The table below lists the elastic constant C12, Poisson's ratio, Young's modulus and volume per atom of 18 crystals that contain niobium, all calculated with PBEsol in the unnamed plane-wave code.

| crystal | structure | C12 (GPa) | Poisson's ratio | Young's modulus (GPa) | volume per atom (Å³) |
|---|---|---|---|---|---|
| TiNbC2 | I4_1/amd | 111.4 | 0.20 | 531 | 10.479 |
| Nb3AlC2 | P6_3/mmc | 110.1 | 0.22 | 357 | 13.204 |
| TiNb2MoN4 | P3m1 | 199.8 | 0.23 | 533 | 10.159 |
| RbKNb2O6 | P4/mmm | 143.9 | 0.24 | 299 | 12.861 |
| NbAl5Co4 | P4/mmm | 116.8 | 0.25 | 277 | 12.248 |
| KSrNb2O6 | P4/mmm | 157.5 | 0.26 | 271 | 12.810 |
| ZrNbV2N4 | P4/mmm | 249.3 | 0.27 | 391 | 9.984 |
| ZrTiNb2N4 | P4mm | 254.0 | 0.27 | 418 | 10.579 |
| Zr2TiNbN4 | P-6m2 | 168.9 | 0.27 | 390 | 10.805 |
| Nb3S4 | P6_3/m | 49.9 | 0.27 | 140 | 18.814 |
| Nb2N3 | P-3m1 | 197.8 | 0.28 | 420 | 10.266 |
| NbAl5Pt2 | I4/mmm | 85.5 | 0.30 | 174 | 15.188 |
| TaNbC | P-3m1 | 159.2 | 0.30 | 301 | 13.717 |
| Nb3Al5 | P4/mmm | 154.9 | 0.31 | 161 | 16.066 |
| NbMo2 | CdI2 type | 173.8 | 0.32 | 270 | 15.959 |
| TiTa2NbGe4 | I-4m2 | 44.3 | 0.33 | 159 | 17.380 |
| NbC | WC type | 178.7 | 0.34 | 282 | 11.349 |
| TiNb2 | CdI2 type | 146.2 | 0.39 | 109 | 17.146 |

A higher elastic constant C12 tended to go with a smaller volume per atom in this set. Comparing NbMo2 with TiNbC2 went against the tendency: the elastic constant C12 of NbMo2 was higher (173.8 GPa against 111.4 GPa), yet its volume per atom was larger (15.959 Å³ against 10.479 Å³). With an elastic constant C12 of 143.9 GPa for RbKNb2O6 and 146.2 GPa for TiNb2, the two crystals were close in elastic constant C12, yet their volume per atom came out clearly apart, at 12.861 Å³ and 17.146 Å³. Whether all of these crystals can be made was not settled by these calculations. Some of them exist only on paper.